A table of calculated work function and density of states near the Fermi level for films with (010) faces

We calculated the work function and density of states near the Fermi level of 8 films with (010) faces with LDA, using CP2K 2026.2, and collected the results in the table below. The calculations were carried out on structures relaxed with PBE.

```
crystal         crystal structure    film  work function (eV)  DOS within 0.2 eV of the Fermi level (states/eV per atom)
Si2GeC(010)                    Cm   5.2 Å                5.14                                                        0.4
In2Ni3Sb2(010)                 Cm  10.2 Å                4.67                                                        0.6
TiAl6Mo(010)                 C2/m   7.6 Å                4.52                                                        0.7
Mo2AsP(010)                Pmc2_1   6.4 Å                3.78                                                        0.7
Zr3TiN2(010)                 Amm2  15.4 Å                3.64                                                        0.8
Ni3Te2(010)                P2_1/m   3.8 Å                4.78                                                        0.9
ZrNi(010)                    Cmcm  15.0 Å                3.86                                                        0.9
TiMo2(010)                   Fmmm   6.9 Å                5.08                                                        1.4
```

Among these crystals, the density of states near the Fermi level was highest for TiMo2(010), with 1.4 states/eV per atom, and lowest for Si2GeC(010), with 0.4 states/eV per atom. The values gave no indication of a clear link between the work function and the density of states near the Fermi level.

For the 3 crystals that contain titanium, the mean density of states near the Fermi level came to 1.0 states/eV per atom. For the remaining crystals it came to 0.7 states/eV per atom. The crystals Si2GeC(010) and TiMo2(010) had nearly the same work function (5.14 eV and 5.08 eV) but clearly different values of density of states near the Fermi level (0.4 states/eV per atom and 1.4 states/eV per atom).